A table of mean nearest-neighbour distance, surface energy, electron affinity and ionisation energy for films that contain nitrogen

The table lists the mean nearest-neighbour distance, surface energy, electron affinity and ionisation energy of 14 films that contain nitrogen, all calculated with PBEsol in the unnamed code.

<table>
<tr><th>crystal</th><th>crystal structure</th><th>film</th><th>mean nearest-neighbour distance (Å)</th><th>surface energy (J/m²)</th><th>electron affinity (eV)</th><th>ionisation energy (eV)</th></tr>
<tr><td>Sr2NF(001)</td><td>Fd-3m</td><td>7.9 Å</td><td>2.53</td><td>0.519</td><td>1.6</td><td>2.517</td></tr>
<tr><td>In5P3N2(11-20)</td><td>R3m</td><td>5.8 Å</td><td>2.28</td><td>0.674</td><td>4.5</td><td>5.060</td></tr>
<tr><td>Al2In2P3N(11-20)</td><td>P3m1</td><td>7.7 Å</td><td>2.25</td><td>0.690</td><td>4.3</td><td>5.463</td></tr>
<tr><td>Sc5AlN6(100)</td><td>C2/m</td><td>13.2 Å</td><td>2.14</td><td>1.224</td><td>3.3</td><td>3.381</td></tr>
<tr><td>SrTaNO2(010)</td><td>Pmc2_1</td><td>5.7 Å</td><td>2.00</td><td>1.255</td><td>1.0</td><td>3.722</td></tr>
<tr><td>ScAlGaN3(11-20)</td><td>P3m1</td><td>4.8 Å</td><td>1.88</td><td>1.794</td><td>3.1</td><td>4.513</td></tr>
<tr><td>Sc4AlN5(100)</td><td>I4/m</td><td>10.4 Å</td><td>2.09</td><td>1.829</td><td>3.2</td><td>3.718</td></tr>
<tr><td>AlGa2N3(100)</td><td>Imm2</td><td>7.9 Å</td><td>1.87</td><td>2.120</td><td>3.9</td><td>5.697</td></tr>
<tr><td>Ge3N4(0001)</td><td>P6_3/m</td><td>7.7 Å</td><td>1.80</td><td>2.156</td><td>5.1</td><td>5.984</td></tr>
<tr><td>Lu3InN4(010)</td><td>C2/m</td><td>6.7 Å</td><td>2.16</td><td>2.255</td><td>3.1</td><td>3.772</td></tr>
<tr><td>AlN(110)</td><td>zinc blende</td><td>9.3 Å</td><td>1.85</td><td>2.426</td><td>3.1</td><td>5.731</td></tr>
<tr><td>Mg2SiSnN4(100)</td><td>I-4</td><td>9.4 Å</td><td>1.86</td><td>2.886</td><td>5.1</td><td>5.208</td></tr>
<tr><td>YSc2N3(001)</td><td>Immm</td><td>9.8 Å</td><td>2.15</td><td>2.979</td><td>3.5</td><td>3.635</td></tr>
<tr><td>MgGa2SiN4(100)</td><td>I-42m</td><td>9.1 Å</td><td>1.82</td><td>3.295</td><td>5.8</td><td>5.949</td></tr>
</table>

Among these crystals, Ge3N4(0001) has the smallest mean nearest-neighbour distance, 1.80 Å, and Sr2NF(001) the largest, 2.53 Å. Crystals with a higher ionisation energy tend to have a smaller mean nearest-neighbour distance. Al2In2P3N(11-20) and SrTaNO2(010) provide a counterexample. The ionisation energy of Al2In2P3N(11-20) is higher (5.463 eV against 3.722 eV), but the mean nearest-neighbour distance of Al2In2P3N(11-20) is larger (2.25 Å against 2.00 Å).